# Electron affinity and minimum direct gap in a set of films with (001) faces that contain fluorine

The following table gives calculated values for the electron affinity and minimum direct gap of 8 films with (001) faces that contain fluorine. All values come from LDA calculations performed in SIESTA.

```
crystal         crystal structure                     film  electron affinity (eV)  minimum direct gap (eV)
Li3Ag2F5(001)                   –  10 Å, Ag at the surface                   4.793                     0.23
Zn3Hg2F10(001)                  –   8 Å, Hg at the surface                   4.029                     2.52
Zn3Cd2F10(001)                  –   8 Å, Cd at the surface                   3.682                     3.15
ZnF2(001)                  rutile                    7.8 Å                   3.556                     4.14
Mg2Zn3F10(001)                  –   8 Å, Mg at the surface                   2.647                     4.62
Li2TiF6(001)             P4_2/mnm                    4.5 Å                   3.623                     4.92
MgF2(001)                  rutile                   13.8 Å                   1.586                     6.15
SrF2(001)                    Pnma                    3.7 Å                   0.939                     7.57
```

- The minimum direct gap is largest for SrF2(001), with 7.57 eV, and smallest for Li3Ag2F5(001), with 0.23 eV.
- As a rule, those crystals whose electron affinity is larger have a minimum direct gap that is smaller.
- Not every pair follows the trend. Li2TiF6(001), whose electron affinity is larger than that of ZnF2(001) (3.623 eV versus 3.556 eV), has a minimum direct gap of 4.92 eV, which is larger than the 4.14 eV found for ZnF2(001).